### A survey of Young's modulus and bulk modulus in crystals of space group Cm that contain arsenic

The 14 crystals of space group Cm that contain arsenic in the table below are compared by their Young's modulus and bulk modulus. Every entry is a calculated value, obtained with SevenNet-l3i5 as implemented in SevenNet.

| crystal | Young's modulus (GPa) | bulk modulus (GPa) |
|---|---|---|
| TaReAs3 | 95.6 | 114.02 |
| Al4As3P | 85.7 | 71.41 |
| Al7SbAs2P4 | 87.4 | 69.75 |
| Al2In4As3N3 | 57.2 | 65.43 |
| Ga7SbAs2P4 | 86.2 | 64.16 |
| AlGa2In2As2P3 | 87.0 | 60.73 |
| AlGa4SbAs3P | 77.9 | 60.53 |
| Al6Sb3As2P | 63.9 | 57.23 |
| AlGa2In2As5 | 69.0 | 54.62 |
| AlGa2InSbAs3 | 63.7 | 52.74 |
| Al2Ga2InSb2As3 | 60.6 | 51.73 |
| In5As4N | 58.9 | 50.71 |
| In7SbAs2P4 | 67.0 | 50.26 |
| BiSb5As6 | 31.8 | 26.91 |

A higher Young's modulus usually goes along with a higher bulk modulus, although the pattern is not strict. The tendency does not hold everywhere. For AlGa2In2As5, the Young's modulus is 69.0 GPa, above the 57.2 GPa of Al2In4As3N3, but the bulk modulus of AlGa2In2As5, 54.62 GPa, is lower than that of Al2In4As3N3, 65.43 GPa.